Summary of Debye temperature, maximum zone-centre phonon frequency without LO shift and lattice parameter a for crystals of space group P2

The table below lists the Debye temperature, maximum zone-centre phonon frequency without LO shift and lattice parameter a of 11 crystals of space group P2, as calculated with PET-MAD-S 1.6 in UPET. The mean atomic mass is not a calculated result. It follows directly from the chemical formula.

```json
[
  {"crystal": "ZrWGe4", "mean atomic mass (u)": 94, "elastic Debye temperature (K)": 401.76, "max. phonon at Γ, no LO shift (cm⁻¹)": 262.18, "a (Å)": 6.8499},
  {"crystal": "AuPdSn6Bi2", "mean atomic mass (u)": 143, "elastic Debye temperature (K)": 147.29, "max. phonon at Γ, no LO shift (cm⁻¹)": 138.10, "a (Å)": 6.5867},
  {"crystal": "Si4GeSn3", "mean atomic mass (u)": 68, "elastic Debye temperature (K)": 316.18, "max. phonon at Γ, no LO shift (cm⁻¹)": 421.44, "a (Å)": 5.8695},
  {"crystal": "Si10GeSn5", "mean atomic mass (u)": 59, "elastic Debye temperature (K)": 352.00, "max. phonon at Γ, no LO shift (cm⁻¹)": 452.29, "a (Å)": 5.7870},
  {"crystal": "ZrTiNb4Si12", "mean atomic mass (u)": 47, "elastic Debye temperature (K)": 660.63, "max. phonon at Γ, no LO shift (cm⁻¹)": 382.31, "a (Å)": 4.7978},
  {"crystal": "ZrTiTa4Si12", "mean atomic mass (u)": 67, "elastic Debye temperature (K)": 555.37, "max. phonon at Γ, no LO shift (cm⁻¹)": 390.74, "a (Å)": 4.7707},
  {"crystal": "ZrTiMoSi6", "mean atomic mass (u)": 45, "elastic Debye temperature (K)": 656.37, "max. phonon at Γ, no LO shift (cm⁻¹)": 391.05, "a (Å)": 4.7187},
  {"crystal": "HfTiMoSi6", "mean atomic mass (u)": 55, "elastic Debye temperature (K)": 600.40, "max. phonon at Γ, no LO shift (cm⁻¹)": 390.20, "a (Å)": 4.7013},
  {"crystal": "TiTaMoSi6", "mean atomic mass (u)": 55, "elastic Debye temperature (K)": 636.05, "max. phonon at Γ, no LO shift (cm⁻¹)": 398.20, "a (Å)": 4.6544},
  {"crystal": "TiTaVSi6", "mean atomic mass (u)": 50, "elastic Debye temperature (K)": 645.16, "max. phonon at Γ, no LO shift (cm⁻¹)": 408.91, "a (Å)": 4.6404},
  {"crystal": "TiVMoSi6", "mean atomic mass (u)": 40, "elastic Debye temperature (K)": 748.84, "max. phonon at Γ, no LO shift (cm⁻¹)": 423.29, "a (Å)": 4.5996}
]
```

The data indicate that Debye temperature and mean atomic mass tend to move in opposite directions. A higher Debye temperature is mostly accompanied by a lower mean atomic mass. One exception is ZrWGe4, compared with Si4GeSn3. Although the Debye temperature of ZrWGe4 is higher (401.76 K against 316.18 K), its mean atomic mass (94 u) is higher than that of Si4GeSn3 (68 u). Separating the 3 crystals that contain tin from the rest gives mean Debye temperatures of 271.82 K and 613.07 K, respectively. These results do not indicate whether each crystal can actually be made, and some of the crystals exist only on paper.